Calculated band gaps of crystals that contain arsenic

This table summarizes band gaps of 14 crystals that contain arsenic, as computed at the SCAN level with VASP. Before the present calculations, each structure was relaxed with HSE06. Mean atomic masses follow directly from the chemical formulae and were not computed.

| crystal | mean atomic mass (u) | band gap (eV) |
|---|---|---|
| ZnGeAs2 (I-42d) | 72.0 | 0.39 |
| Ga4SbAs3 (Cmc2_1) | 78.2 | 0.18 |
| Al5Ga3Sb4As4 (Cm) | 70.7 | 0.32 |
| Al5In3Sb4As4 (Cm) | 79.1 | 0.36 |
| MgIn2SnAs4 (Aem2) | 84.0 | 0.20 |
| Al3Ga3Sb2As3P (Cm) | 65.8 | 1.04 |
| ScAlGa4In2As8 (Pm) | 73.7 | 0.33 |
| MgIn2SnAs4 (I-4) | 84.0 | 0.30 |
| MgIn2SnAs4 (I-42m) | 84.0 | 0.44 |
| ZnAgAsO4 (I-4) | 44.6 | 1.36 |
| Ga4SbAs3 (Pm) | 78.2 | 0.00 |
| MgIn2SnAs4 (P1) | 84.0 | 0.16 |
| Sc3AlGa4As8 (Pm) | 65.0 | 0.91 |
| Sc2AlGa4InAs8 (Pm) | 69.4 | 0.65 |

Crystals with a higher mean atomic mass tend to have a smaller band gap. This does not hold for MgIn2SnAs4 (I-4) and Ga4SbAs3 (Pm): MgIn2SnAs4 (I-4) has the higher mean atomic mass (84.0 u against 78.2 u), but its band gap is larger (0.30 eV against 0.00 eV). An additional deviation involves MgIn2SnAs4 (I-42m) and Ga4SbAs3 (Cmc2_1). Despite a higher mean atomic mass of 84.0 u against 78.2 u for Ga4SbAs3 (Cmc2_1), MgIn2SnAs4 (I-42m) has a band gap of 0.44 eV, which is larger than the value of 0.18 eV for Ga4SbAs3 (Cmc2_1). The largest band gap in the table belongs to ZnAgAsO4 (1.36 eV), the smallest to Ga4SbAs3 (Pm) (0.00 eV).